**Table of band gap, formation energy and volume per atom: crystals of space group R3**

I ran PBE calculations in CP2K 2026.2 for 13 crystals of space group R3 and collected their band gap, formation energy and volume per atom in the table below. The mean atomic mass needs no calculation beyond the formula itself.

| crystal | band gap (eV) | mean atomic mass (u) | formation energy (eV/atom) | volume per atom (Å³) |
|---|---|---|---|---|
| Y2ScBiO6 | 3.1 | 53 | -2.8699 | 14.638 |
| Y2AlInO6 | 3.3 | 42 | -2.8286 | 12.709 |
| MgTi2GeO6 | 1.8 | 29 | -2.5256 | 11.376 |
| NbAg2BiO6 | 0.0 | 61 | -1.1378 | 14.434 |
| K6NbAsSe8 | 1.2 | 65 | -0.9749 | 33.472 |
| Sc3GaIn2N6 | 1.5 | 43 | -0.9091 | 14.595 |
| Al4CoNi3 | 0.0 | 43 | -0.5678 | 12.298 |
| AlGaIn2Se6 | 0.0 | 80 | -0.5189 | 24.396 |
| Sr2CaGa3Si3H3 | 0.5 | 43 | -0.3929 | 18.553 |
| AlGa7As6P2 | 0.0 | 64 | -0.2490 | 21.371 |
| AlIn5N6 | 0.2 | 57 | -0.1451 | 15.201 |
| CoNi3Ge4 | 0.0 | 66 | -0.1015 | 13.293 |
| CoNi3Sn4 | 0.0 | 89 | 0.1226 | 16.935 |

Sorting by formation energy roughly reverses the order by band gap, since higher formation energies tend to come with smaller band gaps. An exception is Sr2CaGa3Si3H3: its formation energy is higher than that of NbAg2BiO6 (-0.3929 eV/atom against -1.1378 eV/atom), yet its band gap is larger (0.5 eV against 0.0 eV). Taking only the 4 crystals that contain oxygen, I get a mean band gap of 2.0 eV, against 0.4 eV for all other entries.